### Calculated outward shift of the neighbours and defect formation energy for a set of point defects in crystals that contain germanium

Gathered in the table are 17 point defects in crystals that contain germanium, together with their outward shift of the neighbours and defect formation energy as calculated with the unnamed plane-wave code using PBEsol.

```
crystal	crystal structure	defect	mean outward shift of neighbours (Å)	defect formation energy (eV)
Si2GeSnC2	I-4m2	Ge vacancy, cell of 29 atoms	-0.300	-1.1
ZnNi2Ge	Heusler	Ni-on-Zn antisite, cell of 32 atoms	0.015	0.0
Si3GeSn2C4	R3m	Ge-on-C antisite (site 3 of 4), cell of 30 atoms	0.279	0.0
SiGeSn2	P3m1	Sn-on-Ge antisite (next to 1 Si and 3 Sn), cell of 32 atoms	0.116	0.3
Si2Ge3Sn	I-4m2	Sn-on-Ge antisite (next to 2 Si and 2 Sn), +1% biaxial strain in the (001) plane, cell of 54 atoms	0.120	0.3
Si4Ge3Sn4C5	Pm	Ge-on-Si antisite (site 2 of 4), cell of 32 atoms	0.082	0.7
Ni4SiGe	Pmn2_1	Ge-on-Si antisite, cell of 24 atoms	0.034	0.8
Ge2SeS	–	Ge-on-S antisite, sheet, cell of 36 atoms	-0.153	2.3
CoNi3Si3Ge	Pm	Ge vacancy, cell of 31 atoms	-0.043	2.4
SiGe5N8	I-4	N vacancy (next to 3 Ge), cell of 27 atoms	-0.114	2.5
Si3Ge	P3m1	Ge vacancy (site 3 of 4), cell of 47 atoms	-0.577	2.7
NbNiGe2	P4/nmm	Ge vacancy (4-fold site), cell of 31 atoms	-0.155	2.9
Si6GeC5	Pmm2	Ge-on-C antisite (site 1 of 3), cell of 48 atoms	0.308	3.5
TiPtGe	half-Heusler	Ti-on-Pt antisite, cell of 48 atoms	0.008	4.5
ZnGeO3	R-3	Zn vacancy, cell of 39 atoms	0.062	6.0
Ti2SiGeO8	Immm	Ti vacancy, cell of 35 atoms	0.102	14.1
Zr3GeO8	I-42m	Zr vacancy (8-fold site), cell of 47 atoms	0.157	17.3
```

The Ge vacancy in Si3Ge has the smallest outward shift of the neighbours in the table, -0.577 Å, whereas that of the Ge-on-C antisite in Si6GeC5, 0.308 Å, is the largest. Knowing the defect formation energy of a crystal in this set says little about its outward shift of the neighbours, since the two vary without any evident pattern.

Only neutral defects are considered, and their energies are stated for atoms exchanged with the pure elements.